Computed minimum optical phonon frequency, formation energy, bulk modulus and volume per atom in crystals of space group P4/mmm

For 6 crystals of space group P4/mmm I calculated the minimum optical phonon frequency, formation energy, bulk modulus and volume per atom with PBEsol, using the unnamed code. The results are in the table.

| crystal | min. optical phonon at Γ (cm⁻¹) | formation energy (eV/atom) | bulk modulus (GPa) | volume per atom (Å³) |
|---|---|---|---|---|
| Hf3TaC4 | 114.77 | -0.94 | 271.66 | 11.860 |
| TaNbW2 | 142.69 | -0.07 | 257.37 | 16.489 |
| PdIrSi2 | 60.36 | -0.34 | 214.03 | 13.458 |
| Na2TaNbO6 | -155.93 | -2.61 | 200.18 | 12.277 |
| ScZnAu6 | 49.20 | -0.33 | 149.21 | 16.944 |
| TiTaAl5W | 119.47 | -0.22 | 141.04 | 15.634 |

The lowest formation energy belonged to Na2TaNbO6 (-2.61 eV/atom) and the highest formation energy to TaNbW2 (-0.07 eV/atom). There was a general tendency for a larger volume per atom to go with a higher formation energy. Na2TaNbO6 and Hf3TaC4 did not fit this. The volume per atom of Na2TaNbO6 was larger (12.277 Å³ against 11.860 Å³), but its formation energy was lower, -2.61 eV/atom against -0.94 eV/atom.

The table of phonon frequencies used negative values to mark imaginary frequencies. A structure with one of these was not stable as it stood.